### Drude plasma energy and electron–phonon coupling constant across crystals of the CsCl type

For 12 crystals of the CsCl type, Drude plasma energy and electron–phonon coupling constant were calculated with PBEsol, using the unnamed code. The results are tabulated below.

```
crystal  Drude plasma energy (eV)  electron–phonon coupling λ
TaMo                        8.186                        0.26
TaV                         8.386                        1.15
HfRu                        4.411                        0.11
AlCo                        4.045                        0.06
MgRh                        6.988                        0.18
CaCd                        6.155                        0.33
VW                          7.904                        0.42
LiPd                        7.156                        0.15
NaSr                        4.420                        0.13
NbW                         8.350                        0.26
BaCd                        4.667                        0.43
YRh                         4.367                        0.12
```

- Crystals with a higher Drude plasma energy mostly have a larger electron–phonon coupling constant as well.
- TaMo and BaCd go against this tendency. TaMo has the higher Drude plasma energy (8.186 eV against 4.667 eV), yet its electron–phonon coupling constant is smaller: 0.26 against 0.43.
- LiPd is also an exception: it has the higher Drude plasma energy (7.156 eV against 6.155 eV for CaCd), yet its electron–phonon coupling constant is smaller, at 0.15 against 0.33.